## Computed densities of states near the Fermi level for crystals of space group I4mm

Listed below are the densities of states near the Fermi level of 6 crystals of space group I4mm, as calculated with AM05 using SIESTA. The crystal structures were relaxed beforehand with PBEsol. The mean atomic mass is given for reference and is derived from the chemical formula alone.

```
crystal   DOS within 0.2 eV of the Fermi level (states/eV per atom)  mean atomic mass (u)
BaCaRuO4                                                       0.51                 48.92
Ti2NbCN2                                                       0.31                 38.11
LaFeGe3                                                        0.49                 82.53
Hf2NbCN2                                                       0.29                 81.65
BaPtSi3                                                        0.33                 83.33
Zr2NbCN2                                                       0.30                 52.56
```

The density of states near the Fermi level is highest for BaCaRuO4 (0.51 states/eV per atom) and lowest for Hf2NbCN2 (0.29 states/eV per atom). A systematic dependence of the mean atomic mass on the density of states near the Fermi level cannot be identified from these data. When the crystals are divided according to whether they contain niobium, the mean density of states near the Fermi level is 0.30 states/eV per atom for the 3 that do and 0.44 states/eV per atom for those that do not.